Crystals with the Heusler structure, with density and lattice parameter a

Listed: density and lattice parameter a of 9 crystals with the Heusler structure, computed with r2SCAN in VASP.

| crystal | density (g/cm³) | a (Å) |
|---|---|---|
| LiMg2Pd | 4.039 | 6.4340 |
| Al2NiMo | 6.448 | 5.9898 |
| TiNi2Sn | 8.431 | 6.0705 |
| TiCo2Sn | 8.498 | 6.0580 |
| CrCo2Ge | 8.753 | 5.6878 |
| ZrNi2Sn | 8.840 | 6.2653 |
| LiPd2Sn | 9.006 | 6.2967 |
| HfNi2Sn | 11.434 | 6.2217 |
| RuWMo2 | 12.902 | 6.2613 |

LiMg2Pd has the largest lattice parameter a in the table, at 6.4340 Å. CrCo2Ge has the smallest, at 5.6878 Å. The lattice parameter a and the density vary independently of each other in this set, as far as can be seen. For the series TiNi2Sn 6.0705 Å, ZrNi2Sn 6.2653 Å, HfNi2Sn 6.2217 Å, one element moves down its group each time. The lattice parameter a changes direction along the way. A close match in lattice parameter a is found for ZrNi2Sn and RuWMo2, at 6.2653 Å and 6.2613 Å. In density they are clearly apart, at 8.840 g/cm³ and 12.902 g/cm³.